# Tin-doped crystals that contain oxygen: substitution energy, distance to the site's neighbours and change in volume per atom

For 11 tin-doped crystals that contain oxygen, the table gives the substitution energy, distance to the site's neighbours and change in volume per atom obtained from PET-OMat-S calculations in UPET.

| crystal | crystal structure | defect | substitution energy (eV) | mean distance to neighbours (Å) | change in volume (%) |
|---|---|---|---|---|---|
| ScZnInO4 | R3m | Sn-doped, cell of 28 atoms | 0.573 | 2.1755 | 0.50 |
| HfO2 | P4_2/nmc | Sn-doped, cell of 24 atoms | 6.134 | 2.2688 | 0.71 |
| InGaZnO4 | R3m | Sn-doped, cell of 28 atoms | 1.738 | 2.0598 | 3.31 |
| Sc2O3 | C2/m | Sn-doped, cell of 30 atoms | 5.920 | 2.1107 | 0.66 |
| PbO2 | P4_2/mnm | Sn-doped, cell of 24 atoms | -2.307 | 2.1167 | -2.08 |
| ScAlMgO4 | R3m | Sn-doped, +0.5% biaxial strain in the (0001) plane, cell of 28 atoms | 5.399 | 2.0578 | 2.77 |
| MgSiO3 | R32 | Sn-doped, cell of 40 atoms | 3.316 | 2.0644 | 3.72 |
| Mg4SiGeO8 | P3m1 | Sn-doped, cell of 28 atoms | 3.693 | 2.4253 | 7.52 |
| LaYAl2O6 | R32 | Sn-doped, cell of 40 atoms | 5.465 | 2.0558 | 2.97 |
| Mg2SiGeO6 | R3 | Sn-doped, cell of 40 atoms | 5.768 | 2.3721 | 4.70 |
| Sc2Si2O7 | Fd-3m | Sn-doped, cell of 44 atoms | 6.952 | 2.1163 | 1.27 |

Among these crystals, Sn-doped Mg4SiGeO8 has the largest change in volume per atom, at 7.52 %, while Sn-doped PbO2 has the smallest, at -2.08 %. No clear link between the change in volume per atom and the substitution energy appears among these crystals. Averaged over the 4 crystals that contain magnesium, the change in volume per atom comes to 4.68 %. For the others the mean is 1.05 %. The defects are neutral, and their energies are for atoms exchanged with the pure elements.